The table below lists the formation energy, band gap and mean nearest-neighbour distance of 9 crystals that contain magnesium, calculated with PBEsol in VASP.

```
crystal                formation energy (eV/atom)  band gap (eV)  mean nearest-neighbour distance (Å)
Mg2TiMnPt2O8 (C2/m)                       -1.7784          0.000                               1.9451
MgBeCd2Se4 (Pmm2)                         -0.7431          1.385                               2.4168
Mg2ZnCdSeS3 (Amm2)                        -0.9927          1.519                               2.4282
Mg2Cd2SeS3 (Cm)                           -0.9748          1.764                               2.4821
Mg7ZnTe2Se6 (Amm2)                        -1.0282          1.637                               2.5707
MgCo3Ni3Sn6 (Cmm2)                        -0.1951          0.000                               2.6318
MgAgAs (half-Heusler)                     -0.2323          0.000                               2.6836
MgZnPb2Sb4 (I-4)                           0.0633          0.000                               2.7227
MgTlGe (P6_3mc)                            0.1055          0.000                               2.8108
```

Where a crystal has a higher formation energy than another, its mean nearest-neighbour distance is in most cases larger as well. An exception is found for MgBeCd2Se4 and Mg7ZnTe2Se6: MgBeCd2Se4 has the higher formation energy of the two (-0.7431 eV/atom against -1.0282 eV/atom), yet its mean nearest-neighbour distance is smaller (2.4168 Å against 2.5707 Å). The largest mean nearest-neighbour distance in the table is found for MgTlGe (2.8108 Å), and the smallest mean nearest-neighbour distance for Mg2TiMnPt2O8 (1.9451 Å).

The band gaps given here were calculated with PBEsol, which typically yields values below the measured ones.